## Calculated net spin moment per atom and mean nearest-neighbour distance for crystals that contain copper

The table below lists net spin moment per atom and mean nearest-neighbour distance for 7 crystals that contain copper, calculated with AM05 in VASP. The mean atomic masses were worked out from the formulas alone.

| crystal | structure | mean atomic mass (u) | net moment per atom (μB) | mean nearest-neighbour distance (Å) |
|---|---|---|---|---|
| CoNi2Cu | F-43m | 60.0 | 0.6 | 2.4004 |
| K2FeCuH6 | P4/mmm | 20.4 | 0.2 | 1.8532 |
| NiCu | CsCl type | 61.1 | 0.1 | 2.4131 |
| MgCuO2 | P-6m2 | 30.0 | 0.1 | 2.0179 |
| NiCu | R-3m | 61.1 | 0.1 | 2.4701 |
| CeCu2Ge2 | I4/mmm | 82.5 | 0.1 | 2.5596 |
| Ti3Cu4 | I4/mmm | 56.8 | 0.0 | 2.5617 |

The mean nearest-neighbour distance is largest for Ti3Cu4, with 2.5617 Å, and smallest for K2FeCuH6, with 1.8532 Å. In most pairs of crystals, the one with the larger net spin moment per atom has the smaller mean nearest-neighbour distance. The tendency does not hold for CoNi2Cu and K2FeCuH6. Although CoNi2Cu has the larger net spin moment per atom, 0.6 μB compared with 0.2 μB, its mean nearest-neighbour distance of 2.4004 Å is larger than the 1.8532 Å of K2FeCuH6.